Here are 11 crystals of four elements. For each one the table gives the Debye temperature and volume per atom. These are calculated values, from PET-MAD-S 1.6 runs in UPET.

<table>
<tr><th>crystal</th><th>elastic Debye temperature (K)</th><th>volume per atom (Å³)</th></tr>
<tr><td>Cs2Na2PBr (P4mm)</td><td>165.59</td><td>35.15</td></tr>
<tr><td>Al3In3Sb5P (P3m1)</td><td>238.12</td><td>30.53</td></tr>
<tr><td>HfTiPt2S8 (C2/m)</td><td>241.19</td><td>20.68</td></tr>
<tr><td>BeAg2SnSe4 (I-42m)</td><td>213.98</td><td>24.48</td></tr>
<tr><td>MgCd2HgSe4 (I-42m)</td><td>183.17</td><td>28.40</td></tr>
<tr><td>CaAlGaSe4 (I-4)</td><td>195.01</td><td>26.91</td></tr>
<tr><td>AlGa2In3N6 (Cm)</td><td>501.36</td><td>13.19</td></tr>
<tr><td>Ti3VWSi3 (P6_322)</td><td>541.27</td><td>14.68</td></tr>
<tr><td>GaIn2BiSb2 (Cm)</td><td>195.07</td><td>33.93</td></tr>
<tr><td>GaIn3Cd2S8 (C2)</td><td>222.23</td><td>25.27</td></tr>
<tr><td>CaHfZnIr (F-43m)</td><td>199.48</td><td>18.80</td></tr>
</table>

- Ti3VWSi3 has the highest Debye temperature in the table, at 541.27 K. Cs2Na2PBr has the lowest Debye temperature, at 165.59 K.
- Here Debye temperature and volume per atom mostly move in opposite directions. A higher Debye temperature usually comes with a smaller volume per atom.
- Compare Al3In3Sb5P and CaHfZnIr. Al3In3Sb5P has the higher Debye temperature, 238.12 K against 199.48 K. But its volume per atom, 30.53 Å³, is larger than the 18.80 Å³ of CaHfZnIr.
- Another counter-example is GaIn2BiSb2 compared with MgCd2HgSe4. The higher Debye temperature belongs to GaIn2BiSb2, with 195.07 K against 183.17 K. Even so, GaIn2BiSb2 has a volume per atom of 33.93 Å³, which is larger than the 28.40 Å³ of MgCd2HgSe4.
- Al3In3Sb5P has a Debye temperature of 238.12 K, and HfTiPt2S8 one of 241.19 K. That is nearly the same. Yet the volume per atom is 30.53 Å³ for Al3In3Sb5P and 20.68 Å³ for HfTiPt2S8.